**Band gap, electron affinity and ionisation energy in films with (11-20) faces**

For 14 films with (11-20) faces I give here the band gap, electron affinity and ionisation energy. The values come from my own calculations with HSE06, run in VASP 6.6.1. The structures used here had been relaxed beforehand with PBE, not with the method of the calculations themselves.

| crystal | crystal structure | film | band gap (eV) | electron affinity (eV) | ionisation energy (eV) |
|---|---|---|---|---|---|
| ZnGeN2(11-20) | R3m | 8.1 Å | 1.3 | 4.9 | 6.2 |
| ZnHg2SeS2(11-20) | P3m1 | 8.3 Å | 1.8 | 4.4 | 6.2 |
| HgCdSe2(11-20) | P3m1 | 8.8 Å | 1.8 | 4.4 | 6.2 |
| AlGa2B2P5(11-20) | R3m | 7.2 Å | 1.7 | 4.1 | 5.8 |
| CdS(11-20) | wurtzite | 8.4 Å | 2.8 | 3.9 | 6.8 |
| AlIn2As3(11-20) | P3m1 | 8.5 Å | 1.7 | 3.8 | 5.5 |
| Cu3AuSO(11-20) | R3m | 13.1 Å | 2.2 | 3.8 | 6.0 |
| AlP(11-20) | wurtzite | 11.7 Å | 2.6 | 3.7 | 6.3 |
| ZnHgSeS(11-20) | P3m1 | 4.1 Å | 3.0 | 3.6 | 6.6 |
| Pb2SeS(11-20) | R-3m | 4.3 Å | 2.3 | 3.0 | 5.3 |
| SiGe(11-20) | P-3m1 | 5.9 Å, H-capped | 2.6 | 2.9 | 5.5 |
| SrMgTeSe(11-20) | R3m | 8.7 Å | 2.6 | 2.5 | 5.1 |
| SnC(11-20) | wurtzite | 7.2 Å, H-capped | 3.4 | 1.9 | 5.3 |
| KYS2(11-20) | R-3m | 8.1 Å | 3.5 | 1.8 | 5.3 |

The band gap ranges from 1.3 eV for ZnGeN2(11-20) to 3.5 eV for KYS2(11-20). On the whole, the band gap is smaller where the electron affinity is larger. CdS(11-20) has a larger electron affinity than Pb2SeS(11-20) (3.9 eV against 3.0 eV), yet its band gap is larger: 2.8 eV against 2.3 eV.